### On the lattice parameter c and volume per atom of crystals with the rutile structure

Calculations with SevenNet-0 in SevenNet yield the lattice parameter c and volume per atom of 12 crystals with the rutile structure, which the table collects. The mean atomic mass requires no calculation of the crystal. It follows from the formula alone.

| crystal | c (Å) | mean atomic mass (u) | volume per atom (Å³) |
|---|---|---|---|
| VO2 | 2.956 | 28 | 10.379 |
| MnO2 | 2.954 | 29 | 9.743 |
| MnF2 | 3.352 | 31 | 13.787 |
| FeF2 | 3.325 | 31 | 12.786 |
| NiF2 | 3.089 | 32 | 11.477 |
| NbS2 | 3.411 | 52 | 20.955 |
| TeO2 | 3.426 | 53 | 14.767 |
| Zr2N | 3.292 | 65 | 16.384 |
| TaO2 | 2.882 | 71 | 11.976 |
| PbCl2 | 4.453 | 93 | 34.673 |
| IrSe2 | 3.908 | 117 | 20.791 |
| PbI2 | 4.772 | 154 | 48.378 |

Crystals with a larger lattice parameter c tend to have a larger volume per atom as well, though not without exception. The tendency does not hold for VO2 and TaO2. Although VO2 has a larger lattice parameter c (2.956 Å, compared with 2.882 Å), its volume per atom is smaller: 10.379 Å³ against 11.976 Å³. Taking the 4 crystals that contain oxygen as a group, their mean volume per atom is 11.716 Å³, against 22.404 Å³ for all others.